The table below gives the density, effective hole mass and minimum direct gap of 13 crystals that contain gallium, calculated with TPSS in VASP 6.6.1.

```
crystal             density (g/cm³)  hole mass (mₑ)  minimum direct gap (eV)
LiGaO2 (I4_1/amd)             5.127            1.44                    3.732
Ga3B2N5 (I-4m2)               5.479            0.50                    2.744
Al2Ga3N5 (I-4m2)              4.949            0.48                    2.434
AlGa2N3 (P3m1)                5.125            0.44                    2.166
YScGaN3 (P3m1)                5.714            0.60                    1.842
Sc2AlGaN4 (R3m)               4.907            0.62                    1.493
YSc2GaN4 (R-3m)               5.360            0.57                    1.487
Y2GaN3 (Cm)                   5.205            0.43                    1.214
Al2Ga3As5 (I-4m2)             4.550            0.15                    1.020
Ga3InP4 (P3m1)                4.235            0.27                    0.940
Ga3As2P (Imm2)                4.830            0.13                    0.860
Ga3InN4 (P3m1)                6.237            0.31                    0.516
AlGa2SbAs2 (I-4m2)            4.816            0.08                    0.356
```

The minimum direct gap ranges from 0.356 eV for AlGa2SbAs2 to 3.732 eV for LiGaO2. Crystals with a larger effective hole mass tend to have a larger minimum direct gap as well. Compare Sc2AlGaN4 with Ga3B2N5: the effective hole mass is 0.62 mₑ for Sc2AlGaN4 and 0.50 mₑ for Ga3B2N5, so Sc2AlGaN4 has the larger effective hole mass. Its minimum direct gap, however, is smaller, 1.493 eV against 2.744 eV. Of the crystals listed, 3 contain arsenic. Their mean minimum direct gap is 0.745 eV, compared with 1.857 eV for the others.